# Table of minimum direct gap, ionisation energy and surface energy for films that contain zirconium

The following table gives minimum direct gap, ionisation energy and surface energy for 12 films that contain zirconium. Each value is a calculated one. The method is r2SCAN, and the program is GPAW.

| crystal | crystal structure | film | minimum direct gap (eV) | ionisation energy (eV) | surface energy (J/m²) |
|---|---|---|---|---|---|
| ZrGeO4(010) | Cmmm | 13.4 Å | 1.75 | 7.67 | 1.19 |
| ZrSO(100) | P4/nmm | 3.6 Å | 2.62 | 6.70 | 0.43 |
| ZrSeO(100) | P4/nmm | 9.1 Å | 1.39 | 5.49 | 1.01 |
| ZrHfO4(010) | Pmmn | 3.6 Å | 4.24 | 6.41 | 1.08 |
| ZrCoBi(110) | half-Heusler | 11.0 Å | 0.32 | 4.05 | 1.60 |
| ZrSiO4(110) | I4_1/amd | 9.4 Å | 4.85 | 8.13 | 1.39 |
| ZrSiGe2O8(010) | Cmmm | 9.6 Å | 2.40 | 7.16 | 1.15 |
| ZrHfTi2O8(100) | Imm2 | 10.1 Å | 2.11 | 7.41 | 1.06 |
| ZrSe2(100) | Pca2_1 | 10.0 Å | 1.25 | 4.35 | 0.81 |
| Zr2HfS6(11-20) | P-3m1 | 9.4 Å | 0.81 | 5.41 | −0.15 |
| ZrS2(100) | Pca2_1 | 12.8 Å | 1.62 | 4.43 | 1.02 |
| ZrSnS4(110) | Imma | 5.1 Å | 1.65 | 6.25 | 0.40 |

The minimum direct gap tends to follow the ionisation energy. When the ionisation energy is higher, the minimum direct gap is mostly larger. An exception is ZrGeO4(010). Its ionisation energy of 7.67 eV is higher than the 6.41 eV of ZrHfO4(010). Its minimum direct gap of 1.75 eV is smaller than the 4.24 eV of ZrHfO4(010). This is not the only exception. For ZrHfTi2O8(100) and ZrSO(100), the ionisation energy is 7.41 eV and 6.70 eV, so ZrHfTi2O8(100) has the higher ionisation energy. The minimum direct gap is 2.11 eV for ZrHfTi2O8(100) and 2.62 eV for ZrSO(100), so the minimum direct gap of ZrHfTi2O8(100) is smaller. A mean minimum direct gap of 2.77 eV holds for the 7 crystals that contain oxygen. The other crystals have a mean minimum direct gap of 1.13 eV. The minimum direct gap ranges from 0.32 eV for ZrCoBi(110) to 4.85 eV for ZrSiO4(110).